The minimum direct gap, electron affinity and ionisation energy of sheets that contain molybdenum

For 12 sheets that contain molybdenum, the minimum direct gap, electron affinity and ionisation energy were computed with LDA in SIESTA, and the results appear in the table.

| crystal | form | minimum direct gap (eV) | electron affinity (eV) | ionisation energy (eV) |
|---|---|---|---|---|
| MoTe4Br | 2 layers | 0.8 | 4.28 | 5.1 |
| W2MoTe6 | single layer | 1.2 | 3.82 | 5.0 |
| MoTe2 | single layer | 1.2 | 3.90 | 5.1 |
| Mo2Se3S | 2 layers | 1.4 | 4.14 | 5.1 |
| Mo2SeS3 | 2 layers | 1.5 | 4.68 | 5.9 |
| MoSe2 | turned 180°, Se over Mo | 1.6 | 4.31 | 5.5 |
| WMoS4 | 3 layers | 1.6 | 4.51 | 5.4 |
| WMoSe4 | single layer | 1.6 | 4.03 | 5.6 |
| W2MoSe6 | single layer | 1.6 | 3.89 | 5.5 |
| WMoSe2S2 | single layer | 1.7 | 4.01 | 5.7 |
| MoS2 | parallel, S over S | 1.8 | 4.39 | 6.0 |
| ZrMo2O8 | single layer | 3.2 | 5.82 | 8.9 |

At one end of the range was ZrMo2O8, with a minimum direct gap of 3.2 eV. At the other was MoTe4Br, with 0.8 eV. Crystals with a larger minimum direct gap mostly had a higher ionisation energy as well. Not every pair followed this tendency. MoSe2 had the larger minimum direct gap (1.6 eV against 1.5 eV for Mo2SeS3), yet its ionisation energy was lower: 5.5 eV against 5.9 eV.